**Cadmium-doped crystals: substitution energy, density of states near the Fermi level and distance to the site's neighbours**

In the table below, 9 cadmium-doped crystals are listed together with their substitution energy, density of states near the Fermi level and distance to the site's neighbours, which were calculated with PBEsol using the unnamed plane-wave code.

| crystal | crystal structure | defect | substitution energy (eV) | DOS within 0.4 eV of the Fermi level (states/eV per atom) | mean distance to neighbours (Å) |
|---|---|---|---|---|---|
| AlAs | NiAs type | Cd-doped, cell of 48 atoms | 1.09 | 0.272 | 2.7441 |
| LiHg3 | P6_3/mmc | Cd-doped, +1.2% biaxial strain in the (0001) plane, cell of 24 atoms | 1.02 | 0.282 | 3.1131 |
| AlCo2Si2 | P-3m1 | Cd-doped, cell of 45 atoms | 2.39 | 0.368 | 2.4623 |
| Al3In | I4/mmm | Cd-doped, cell of 32 atoms | 0.11 | 0.420 | 3.0173 |
| InRh | CsCl type | Cd-doped, cell of 32 atoms | 0.19 | 0.472 | 2.7917 |
| GaCo | CsCl type | Cd-doped, cell of 32 atoms | 1.48 | 0.591 | 2.5563 |
| TiAg | P4/nmm | Cd-doped, cell of 32 atoms | -0.11 | 0.596 | 2.9081 |
| AlPt3 | Cu3Au type | Cd-doped, cell of 32 atoms | 2.19 | 0.628 | 2.8008 |
| Co | fcc | Cd-doped, cell of 27 atoms | 1.26 | 1.058 | 2.5588 |

In this set, the substitution energy is highest for Cd-doped AlCo2Si2 and lowest for Cd-doped TiAg, with values of 2.39 eV and -0.11 eV. A larger distance to the site's neighbours tends to go with a lower substitution energy in this table. Cd-doped LiHg3 and Cd-doped TiAg run against this tendency. Although Cd-doped LiHg3 has the larger distance to the site's neighbours (3.1131 Å, compared with 2.9081 Å for Cd-doped TiAg), its substitution energy of 1.02 eV is higher than the -0.11 eV of Cd-doped TiAg. Cd-doped InRh and Cd-doped AlPt3 have nearly the same distance to the site's neighbours (2.7917 Å and 2.8008 Å), but clearly different values of the substitution energy (0.19 eV and 2.19 eV). The mean substitution energy is 1.71 eV among the 3 crystals that contain cobalt and 0.75 eV among those that do not.